### A table of crystals that contain carbon with their density and formation energy

Below are 15 crystals that contain carbon. Their density and formation energy come from PET-OMAD-S calculations carried out in UPET 0.3.1. The formula alone fixes the mean atomic mass, so this column is not a calculated result.

| crystal | structure | mean atomic mass (u) | density (g/cm³) | formation energy (eV/atom) |
|---|---|---|---|---|
| Ta6AlSiC4 | P-6m2 | 99 | 12.80 | -0.6270 |
| Ta2RuCN2 | Pm | 84 | 12.39 | -0.2912 |
| ZrHfC | R3m | 94 | 9.42 | -0.6962 |
| Ti2TaC3 | P-3m1 | 52 | 8.46 | -0.9043 |
| HfSiC2 | Pm | 58 | 7.88 | -0.1515 |
| ZrNbCN | R3m | 53 | 7.61 | -1.2488 |
| Zr2CN | P-3m1 | 52 | 7.07 | -1.4800 |
| Zr2CS | P6_3/mmc | 57 | 6.26 | -1.5030 |
| HfSi2Ge2C | Cm | 65 | 6.16 | 0.1396 |
| Si3PbC4 | Amm2 | 42 | 5.83 | 0.3546 |
| Zr3SnC4 | P-43m | 55 | 5.68 | 0.0950 |
| Si3Sn4C | Pm | 71 | 5.55 | 0.2421 |
| Si5C3 | Pm | 22 | 2.96 | 0.1287 |
| Si7C | R3m | 26 | 2.48 | 0.2004 |
| Na6TeC | Pmmm | 35 | 1.82 | 0.2621 |

The highest formation energy belongs to Si3PbC4, at 0.3546 eV/atom. The lowest belongs to Zr2CS, at -1.5030 eV/atom. Crystals with a higher density mostly have a lower formation energy.

For Ta2RuCN2 and Zr2CS, the density is 12.39 g/cm³ and 6.26 g/cm³, and the formation energy is -0.2912 eV/atom and -1.5030 eV/atom. Here the crystal with the higher density has the higher formation energy, against the tendency. With densities of 6.26 g/cm³ and 6.16 g/cm³, Zr2CS and HfSi2Ge2C are almost equal in this respect. Their formation energies, -1.5030 eV/atom and 0.1396 eV/atom, are not.